We calculate the ionisation energy, minimum direct gap and electron affinity of 7 films with (100) faces with HSE06@PBE in GPAW and collect the values in the table below. The structures come from a prior relaxation with PBEsol.

```
crystal         crystal structure             film  ionisation energy (eV)  minimum direct gap (eV)  electron affinity (eV)
Si5Sn(100)                  I-4m2  5.9 Å, H-capped                     4.9                      1.7                     3.2
YAgTe2(100)               P-42_1m           13.8 Å                     5.7                      1.6                     4.1
Ga3As2P(100)                 Imm2            3.9 Å                     5.7                      2.5                     3.4
TeSe5(100)                     C2            5.3 Å                     6.1                      1.5                     5.2
CdHgS2(100)                Pmn2_1            8.3 Å                     6.5                      2.2                     4.3
LaNbSi2O8(100)              I-4m2            6.9 Å                     8.4                      4.7                     3.8
HfO2(100)                  rutile           12.0 Å                     9.0                      6.0                     3.0
```

The table shows a tendency for the minimum direct gap to decrease as the electron affinity increases. Compare LaNbSi2O8(100) with Si5Sn(100): LaNbSi2O8(100) has the larger electron affinity (3.8 eV versus 3.2 eV) but the larger minimum direct gap (4.7 eV versus 1.7 eV). Of all entries, HfO2(100) reaches the largest minimum direct gap (6.0 eV), while TeSe5(100) stays at the smallest (1.5 eV).